### Band gap, formation energy and density calculated for crystals that contain oxygen

The table gives the band gap, formation energy and density calculated for 12 crystals that contain oxygen. The calculations were performed with VASP at the LAK level. The values of the mean atomic mass follow from the formula of each crystal and are not computed quantities.

```
crystal     structure  mean atomic mass (u)  band gap (eV)  formation energy (eV/atom)  density (g/cm³)
BaSrAgSbO6        I-4                  55.1           0.99                      -2.005             6.33
HfTiSi2O8       I-4m2                  34.2           2.96                      -3.315             5.49
Lu3MgO          Pm-3m                 113.0           0.00                      -1.204             8.89
PbO2           rutile                  79.7           0.00                      -1.024             9.08
AlGaO3            R3c                  28.9           4.89                      -2.747             5.22
KSn4P3O12         R3c                  39.9           4.01                      -2.198             3.83
Ag3SbO4         P-43n                  63.7           0.00                      -0.873             6.46
SrSc2TiO6         R32                  32.1           2.33                      -3.400             4.11
LaScAl2O6         R32                  33.4           4.26                      -3.523             5.29
La2LuAlO6      P4/mmm                  57.6           1.79                      -3.507             7.15
ZnSiO3            R3c                  28.3           4.63                      -2.277             5.52
LuTaO4           Cmmm                  70.0           3.25                      -3.523             8.88
```

The density ranges from 3.83 g/cm³ for KSn4P3O12 to 9.08 g/cm³ for PbO2. In most cases, the mean atomic mass is higher where the density is higher. A deviation is observed for ZnSiO3 compared with KSn4P3O12. Its density is higher (5.52 g/cm³ against 3.83 g/cm³), but its mean atomic mass (28.3 u) is lower than that of KSn4P3O12 (39.9 u). Despite its heavier atoms, KSn4P3O12 is less dense than ZnSiO3 because its atoms take up more room, with a volume per atom of 17.3 Å³ against 8.5 Å³. As the density is the mean atomic mass divided by the volume per atom, this fully accounts for the result. The density of Lu3MgO and LuTaO4 is almost the same (8.89 g/cm³ and 8.88 g/cm³), but their mean atomic mass differs clearly (113.0 u and 70.0 u). The 3 crystals that contain lutetium have a mean density of 8.31 g/cm³, compared with 5.70 g/cm³ for the others.